The table below lists the electron affinity and band gap of 13 films with (100) faces. All values were calculated with vdW-DF-cx in SIESTA. A separate method, PBE, was used to relax the crystal structures before these calculations were made.

```
crystal          crystal structure             film  electron affinity (eV)  band gap (eV)
Pb5Te4Se(100)                 C2/m           13.2 Å                   3.854           0.88
Al4InSb5(100)                 Imm2            4.5 Å                   3.532           1.46
AlGa2SbAs2(100)              I-4m2            4.2 Å                   3.747           1.15
GeSnO4(100)                   Cmmm            9.8 Å                   7.228           0.46
KMgSb(100)                  P4/nmm            4.8 Å                   1.358           1.45
BaClF(100)                  P4/nmm           11.1 Å                   0.357           5.56
In3SbAsP(100)                 Imm2            8.9 Å                   3.996           0.63
Mg4ZnS5(100)                  C2/m           15.9 Å                   3.573           1.33
HfO2(100)                 P4_2/nmc            3.6 Å                   2.261           3.93
ZrTiO4(100)                P-42_1m            7.2 Å                   4.801           2.51
In3AsP2(100)                 I-4m2            4.3 Å                   3.450           1.71
In4SeS5(100)                    C2           14.6 Å                   5.412           0.50
SiGe(100)                     Pmma  9.9 Å, H-capped                   3.436           1.14
```

BaClF(100) has the largest band gap in the table (5.56 eV), while the smallest band gap belongs to GeSnO4(100) (0.46 eV). As a rough trend, the band gap is smaller for crystals whose electron affinity is larger. ZrTiO4(100) departs from this tendency: its electron affinity is larger than that of SiGe(100) (4.801 eV against 3.436 eV), yet its band gap is larger (2.51 eV against 1.14 eV).